**Table of elastic constant C12, minimum optical phonon frequency and density for crystals of space group R3 that contain oxygen**

The table below lists the elastic constant C12, minimum optical phonon frequency and density of 8 crystals of space group R3 that contain oxygen. All values were calculated with CHGNet 0.3.0 in the chgnet package.

| crystal | C12 (GPa) | min. optical phonon at Γ (cm⁻¹) | density (g/cm³) |
|---|---|---|---|
| VIr3O6 | 224.2 | 109 | 10.99 |
| TiRu2PbO6 | 156.7 | 71 | 7.60 |
| Hf2AgSbO6 | 77.8 | 59 | 7.44 |
| InNi2PO6 | 159.7 | 117 | 5.95 |
| Ti2FeRuO6 | 131.0 | 73 | 5.38 |
| Ti2CdNiO6 | 129.1 | 97 | 5.37 |
| Ti2MnSnO6 | 108.1 | 91 | 5.11 |
| Li2MoSnO6 | 69.9 | 83 | 4.56 |

The two ends of the elastic constant C12 column are VIr3O6, whose value of 224.2 GPa is the highest, and Li2MoSnO6, whose value of 69.9 GPa is the lowest. As a general tendency, the density and the elastic constant C12 rise together: crystals whose density is higher usually have a higher elastic constant C12. This does not hold for Hf2AgSbO6 and Ti2FeRuO6. Although Hf2AgSbO6 has the higher density of the two (7.44 g/cm³ against 5.38 g/cm³), its elastic constant C12 is lower, at 77.8 GPa against 131.0 GPa. It should be kept in mind that some of these crystals exist only on paper, and calculations of this kind cannot show whether all of them can be made.